**Crystals that contain selenium: minimum direct gaps**

For 12 crystals that contain selenium, I give the minimum direct gaps below. These are calculated values, obtained with PBEsol+D3(BJ) as implemented in GPAW. Before these calculations, all structures were relaxed with PBE+D3(BJ). I took the mean atomic mass from the formula, not from the calculations.

| crystal | minimum direct gap (eV) | mean atomic mass (u) |
|---|---|---|
| SeO2 (Pmc2_1) | 3.7 | 37.0 |
| SiSe2 (I-42d) | 2.4 | 62.0 |
| Al2Se3 (P-3m1) | 1.1 | 58.2 |
| Ga3Se2S (Cm) | 0.9 | 66.5 |
| Bi2Se3 (Pnma) | 0.8 | 131.0 |
| SbSeS (C2/m) | 0.8 | 77.6 |
| Sn2SeS3 (Pm) | 0.8 | 68.8 |
| GaSe (R3m) | 0.7 | 74.3 |
| Bi2TeSe2 (R-3m) | 0.5 | 140.7 |
| In2SeS (Cm) | 0.5 | 85.2 |
| In2SeS (Pm) | 0.4 | 85.2 |
| GaIn3Se3S (Pm) | 0.3 | 85.4 |

As a rule, the mean atomic mass is lower where the minimum direct gap is larger, with some exceptions. I note an exception in Bi2Se3 and In2SeS (Cm). The minimum direct gap is 0.8 eV for Bi2Se3 and 0.5 eV for In2SeS (Cm), and the mean atomic mass is 131.0 u and 85.2 u, so the mean atomic mass of Bi2Se3 is higher. The 6 crystals that contain sulfur have a mean minimum direct gap of 0.6 eV. The others average 1.5 eV. The largest minimum direct gap in the table belongs to SeO2, at 3.7 eV, and the smallest to GaIn3Se3S, at 0.3 eV.